# Exercise: change in volume per atom and distance to the site's neighbours for a set of point defects in crystals that contain oxygen

Consider the following 8 point defects in crystals that contain oxygen. Their change in volume per atom and distance to the site's neighbours were calculated using MACE 0.3.16 at the MACE-MPA-0+D3(BJ) level, and the results are given in the table.

```
crystal	crystal structure	defect	change in volume (%)	mean distance to neighbours (Å)
SiGeO4	Cmmm	Al-doped, −1.5% biaxial strain in the (001) plane, cell of 48 atoms	0.30	1.87
Zn5Cd2O7	R3m	4.76% N	-0.21	1.94
Ba2HfO4	I4/mmm	V-doped, cell of 35 atoms	-1.95	2.01
GeSnO4	Cmmm	Sb-doped, cell of 24 atoms	0.96	2.02
Ba2HfTiO6	P4mm	N-doped, cell of 30 atoms	0.23	2.05
TiSiO4	Cmmm	25% F	9.46	2.16
SrAl4O7	C2/c	Pb-doped, cell of 48 atoms	2.56	2.29
MgZn2O3	Pmm2	S-doped, cell of 48 atoms	2.03	2.30
```

At one end of the range of changes in volume per atom stands TiSiO4 with 25% F, with 9.46 %. At the other end is V-doped Ba2HfO4, with -1.95 %. The change in volume per atom and the distance to the site's neighbours broadly rise together: the crystals with a larger change in volume per atom are, for the most part, those with a larger distance to the site's neighbours. Compare Al-doped SiGeO4 with V-doped Ba2HfO4. The change in volume per atom of Al-doped SiGeO4 is larger (0.30 % against -1.95 %), while its distance to the site's neighbours is smaller (1.87 Å against 2.01 Å).